# Calculated product of resistivity and mean free path, formation energy and basal-plane phonon-limited resistivity at 300 K for crystals of space group P-6m2

For 14 crystals of space group P-6m2, the table reports the product of resistivity and mean free path, formation energy and basal-plane phonon-limited resistivity at 300 K. These are calculated values: the unnamed code was used with r2SCAN throughout.

| crystal | resistivity × mean free path (×10⁻¹⁶ Ω m²) | formation energy (eV/atom) | basal-plane phonon-limited resistivity at 300 K (μΩ cm) |
|---|---|---|---|
| Cu2SnSb | 10.16 | 0.0122 | 9 |
| W2SiB | 10.91 | -0.0055 | 66 |
| Mo2SiC | 15.16 | -0.1013 | 30 |
| AlRu5 | 7.64 | -0.1307 | 10 |
| WMoC2 | 21.26 | -0.2236 | 10 |
| TiAl2Ag | 17.22 | -0.2236 | 18 |
| NbWC2 | 11.03 | -0.2395 | 23 |
| Nb2SiC | 20.96 | -0.3572 | 50 |
| BaAlSi | 22.55 | -0.4703 | 57 |
| ZrMoC2 | 29.23 | -0.5017 | 40 |
| Mo2P3 | 33.95 | -0.6095 | 17 |
| Sr2NiCuSb2 | 27.89 | -0.7765 | 17 |
| Sr2NiCuP2 | 26.82 | -0.9547 | 15 |
| Ti2CN | 13.29 | -1.3658 | 40 |

There is a tendency, with some exceptions, for the formation energy to be lower in crystals where the product of resistivity and mean free path is larger. Compare BaAlSi with Ti2CN. Although BaAlSi has the larger product of resistivity and mean free path (22.55 ×10⁻¹⁶ Ω m², against 13.29 ×10⁻¹⁶ Ω m² for Ti2CN), its formation energy of -0.4703 eV/atom is higher than the -1.3658 eV/atom of Ti2CN. Averaged over the 4 crystals that contain molybdenum, the product of resistivity and mean free path is 24.90 ×10⁻¹⁶ Ω m². For the remaining crystals the mean is 16.85 ×10⁻¹⁶ Ω m².